## Scandium vacancies and their defect formation energy, maximum shift of a host atom and outward shift of the neighbours

The defect formation energy, maximum shift of a host atom and outward shift of the neighbours were calculated for 13 scandium vacancies. The method is PET-OMat-S. The program is UPET.

```
crystal	crystal structure	defect	defect formation energy (eV)	max. shift of a host atom (Å)	mean outward shift of neighbours (Å)
YSc2Al2InN6	P1	Sc vacancy (site 2 of 2), cell of 35 atoms	9.0	0.492	0.290
ScAsSe	I4/mmm	Sc vacancy, cell of 29 atoms	4.8	0.103	0.018
Sc5Si3	P6_3/mcm	Sc vacancy (8-fold site), cell of 31 atoms	2.6	0.158	-0.007
ScAl2BiO6	R3	Sc vacancy, cell of 39 atoms	10.5	0.313	0.241
Sc3InN4	P4/mmm	Sc vacancy (site 2 of 2), cell of 31 atoms	9.0	0.143	0.130
Sc2AlIn2N5	Imm2	Sc vacancy (site 2 of 2), cell of 29 atoms	8.4	0.186	0.138
Sc2GaInN4	R-3m	Sc vacancy, cell of 31 atoms	8.2	0.127	0.116
ScCuTeO	Pmm2	Sc vacancy, cell of 31 atoms	5.2	1.099	0.188
ScPd3	Cu3Au type	Sc vacancy, cell of 31 atoms	1.2	0.030	-0.030
ScNbSi4	I4/mmm	Sc vacancy, cell of 23 atoms	3.1	0.127	-0.122
ScInN2	P4/mmm	Sc vacancy, cell of 31 atoms	8.2	0.154	0.152
YSc4N5	R-3m	Sc vacancy (site 2 of 2), cell of 29 atoms	9.1	0.174	0.172
ScAl2N3	P3m1	Sc vacancy, cell of 23 atoms	8.9	0.211	0.152
```

The outward shift of the neighbours and the maximum shift of a host atom tend to rise together. A larger outward shift of the neighbours mostly goes with a larger maximum shift of a host atom. The Sc vacancy in Sc3InN4 is an exception. Its outward shift of the neighbours is larger than that of the Sc vacancy in Sc5Si3 (0.130 Å against −0.007 Å). But its maximum shift of a host atom is smaller: 0.143 Å against 0.158 Å. The maximum shift of a host atom is largest for the Sc vacancy in ScCuTeO (1.099 Å) and smallest for the Sc vacancy in ScPd3 (0.030 Å).

We treat neutral defects only. The energies assume exchange of atoms with the pure elements.